Calculated bulk modulus and elastic constant C44 of crystals that contain tungsten

Here we have 10 crystals that contain tungsten. For each one the table gives the bulk modulus and elastic constant C44. These are calculated values, from PBEsol runs in the unnamed code.

```json
[
  {"crystal": "VWCN", "structure": "P3m1", "bulk modulus (GPa)": 368.6, "C44 (GPa)": 272},
  {"crystal": "VW2N3", "structure": "R32", "bulk modulus (GPa)": 394.6, "C44 (GPa)": 200},
  {"crystal": "TaWMoN3", "structure": "R3", "bulk modulus (GPa)": 380.4, "C44 (GPa)": 164},
  {"crystal": "Ni8W", "structure": "I4/mmm", "bulk modulus (GPa)": 248.6, "C44 (GPa)": 149},
  {"crystal": "TaW2", "structure": "I4/mmm", "bulk modulus (GPa)": 283.2, "C44 (GPa)": 122},
  {"crystal": "VWN", "structure": "P4/nmm", "bulk modulus (GPa)": 325.5, "C44 (GPa)": 116},
  {"crystal": "Ta3Ru2W", "structure": "P4/mmm", "bulk modulus (GPa)": 269.0, "C44 (GPa)": 97},
  {"crystal": "V2W", "structure": "cubic Laves", "bulk modulus (GPa)": 250.7, "C44 (GPa)": 96},
  {"crystal": "WO3", "structure": "ReO3 type", "bulk modulus (GPa)": 247.3, "C44 (GPa)": 70},
  {"crystal": "Ti3W5", "structure": "Im-3m", "bulk modulus (GPa)": 233.9, "C44 (GPa)": 63}
]
```

A rough rule holds in this set. A higher bulk modulus tends to come with a higher elastic constant C44. Treat it as a tendency only. The trend does not hold for every pair. Compare VWN with Ni8W. The bulk modulus of VWN is 325.5 GPa, that of Ni8W is 248.6 GPa. But the elastic constant C44 of VWN is lower, at 116 GPa against 149 GPa.

In this set, VWCN has the highest elastic constant C44: 272 GPa. Ti3W5 lies at the other end, with 63 GPa. In this table, 4 crystals contain nitrogen. Their mean elastic constant C44 is 188 GPa. The remaining crystals average 100 GPa.